**Point defects in crystals that contain silicon: change in volume per atom and distance to the site's neighbours**

We calculate the change in volume per atom and distance to the site's neighbours of 8 point defects in crystals that contain silicon with PBE, using GPAW 26.7.0, and collect the values in the table below.

```
crystal    crystal structure                                                               defect  change in volume (%)  mean distance to neighbours (Å)
SiSn                    Pmma                                                             6.25% Ga                  0.30                             2.57
Si7Ge                   Amm2                                           As-doped, cell of 32 atoms                 -0.34                             2.45
Si3Ge                    R3m  P-doped, +1.5% biaxial strain in the (0001) plane, cell of 28 atoms                 -0.55                             2.42
Si4GeC3                 Cmm2    Bi-doped, −3% biaxial strain in the (110) plane, cell of 32 atoms                  1.35                             2.40
SiGe3                   P3m1                                            C-doped, cell of 32 atoms                 -2.95                             2.16
Si2Ge2SnC               P3m1                                           Al-doped, cell of 36 atoms                 -2.01                             1.96
SiGeSn2O8                 Pm                                                             12.5% Al                 -1.57                             1.94
SiSnC2                  P3m1                                                              12.5% B                 -2.06                             1.86
```

On the whole, the change in volume per atom rises with the distance to the site's neighbours, with some exceptions. Compared with Bi-doped Si4GeC3, As-doped Si7Ge has a larger distance to the site's neighbours, 2.45 Å against 2.40 Å, but a change in volume per atom that is smaller, -0.34 % against 1.35 %. P-doped Si3Ge and Bi-doped Si4GeC3 have nearly the same distance to the site's neighbours, 2.42 Å and 2.40 Å, but their change in volume per atom differs clearly: -0.55 % against 1.35 %. Splitting the table, we find a mean distance to the site's neighbours of 2.08 Å for the 4 crystals that contain tin and of 2.36 Å for the rest. The distance to the site's neighbours ranges from 1.86 Å for SiSnC2 with 12.5% B to 2.57 Å for SiSn with 6.25% Ga.